### Point defects in crystals that contain titanium: calculated distance to the site's neighbours, density of states near the Fermi level and change in volume per atom

The table lists the distance to the site's neighbours, density of states near the Fermi level and change in volume per atom of 6 point defects in crystals that contain titanium, calculated with LDA in CP2K.

| crystal | crystal structure | defect | mean distance to neighbours (Å) | DOS within 0.4 eV of the Fermi level (states/eV per atom) | change in volume (%) |
|---|---|---|---|---|---|
| Ti5CN4 | R-3m | 6.67% Zr | 2.1687 | 0.35 | 2.0 |
| Ti2SeS | Imm2 | 12.5% Te | 2.5962 | 0.36 | 1.8 |
| Zr3Ti4N7 | Immm | 25% Sn | 2.2812 | 0.36 | 6.1 |
| Zr4Ti4N5 | P-4m2 | 20% C | 2.1855 | 0.55 | 1.2 |
| TiMoSi2 | Pmn2_1 | 12.5% Zr | 2.6539 | 0.58 | 1.4 |
| Ti2TeSe3 | P3m1 | As-doped, cell of 24 atoms | 2.4837 | 0.64 | 1.3 |

In most cases, the change in volume per atom is smaller where the density of states near the Fermi level is higher. Zr3Ti4N7 with 25% Sn and Ti5CN4 with 6.67% Zr run counter to this trend. The density of states near the Fermi level is 0.36 states/eV per atom for Zr3Ti4N7 with 25% Sn and 0.35 states/eV per atom for Ti5CN4 with 6.67% Zr, whereas the change in volume per atom is 6.1 % and 2.0 %, so that the change in volume per atom of Zr3Ti4N7 with 25% Sn is larger despite its higher density of states near the Fermi level. With 0.64 states/eV per atom, As-doped Ti2TeSe3 shows the highest density of states near the Fermi level of the crystals listed, whereas Ti5CN4 with 6.67% Zr shows the lowest density of states near the Fermi level, 0.35 states/eV per atom.